## Data brief on crystals of space group I-42d: Debye temperature and maximum zone-centre phonon frequency without LO shift

For 8 crystals of space group I-42d, I give the Debye temperature and maximum zone-centre phonon frequency without LO shift below. These are calculated values, obtained with LDA as implemented in SIESTA 5.4.2.

| crystal | elastic Debye temperature (K) | max. phonon at Γ, no LO shift (cm⁻¹) |
|---|---|---|
| GaAuTe2 | 173.3 | 209.82 |
| AlAuTe2 | 178.8 | 322.06 |
| MgSiN2 | 830.9 | 880.55 |
| TlCuTe2 | 164.3 | 200.76 |
| GaAgTe2 | 190.3 | 211.97 |
| AgGaS2 | 251.3 | 367.40 |
| MgSiAs2 | 325.0 | 395.48 |
| AgInTe2 | 164.8 | 175.77 |

On the whole, the maximum zone-centre phonon frequency without LO shift follows the Debye temperature: a higher Debye temperature mostly comes with a higher maximum zone-centre phonon frequency without LO shift. Compare GaAgTe2 with AlAuTe2: GaAgTe2 has the higher Debye temperature (190.3 K versus 178.8 K), but a maximum zone-centre phonon frequency without LO shift (211.97 cm⁻¹) that is lower than that of AlAuTe2 (322.06 cm⁻¹). MgSiN2 has the highest Debye temperature here (830.9 K), while TlCuTe2 has the lowest (164.3 K). The crystals that contain tellurium, 5 in number, average 174.3 K in Debye temperature, while the rest average 469.1 K.